Computed substitution energy and density of states near the Fermi level for point defects in crystals that contain silicon

This table covers 11 point defects in crystals that contain silicon. It shows the substitution energy and density of states near the Fermi level of each. The values were computed with PBEsol, using Quantum ESPRESSO 7.5.

| crystal | crystal structure | defect | substitution energy (eV) | DOS within 0.4 eV of the Fermi level (states/eV per atom) |
|---|---|---|---|---|
| LaNiSi | I4_1md | Co-doped, −1.5% biaxial strain in the (001) plane, cell of 30 atoms | 0.478 | 0.809 |
| Zr3Ta3Mo2Si4 | Amm2 | Mn-doped, cell of 24 atoms | 0.855 | 0.636 |
| Zr2Si | I4/mcm | Al-doped, cell of 24 atoms | 1.549 | 0.628 |
| YSi2 | P6/mmm | Ga-doped, cell of 24 atoms | −0.231 | 0.506 |
| Ni4Si3Ge | R3 | Pb-doped, cell of 32 atoms | 2.192 | 0.410 |
| MoSiC2 | P3m1 | Sb-doped, cell of 32 atoms | 2.829 | 0.371 |
| CaPtSi3 | I4mm | Sr-doped, cell of 25 atoms | −0.034 | 0.286 |
| SiSn | P3m1 | As-doped, cell of 24 atoms | 0.481 | 0.277 |
| SrPtSi | P2_13 | K-doped, cell of 24 atoms | 1.691 | 0.277 |
| SrAl2Si2 | P-3m1 | Ga-doped, cell of 30 atoms | 0.171 | 0.163 |
| Si3Ge2C | P3m1 | As-doped, cell of 24 atoms | −0.103 | 0.159 |

The highest substitution energy belongs to Sb-doped MoSiC2, with 2.829 eV. The lowest belongs to Ga-doped YSi2, with −0.231 eV. The substitution energy and the density of states near the Fermi level seem unrelated in this set. Co-doped LaNiSi has a substitution energy of 0.478 eV, and As-doped SiSn one of 0.481 eV. These are nearly equal. The density of states near the Fermi level is 0.809 states/eV per atom for Co-doped LaNiSi but 0.277 states/eV per atom for As-doped SiSn. Defects are taken as neutral. The reference for exchanged atoms is the pure elements.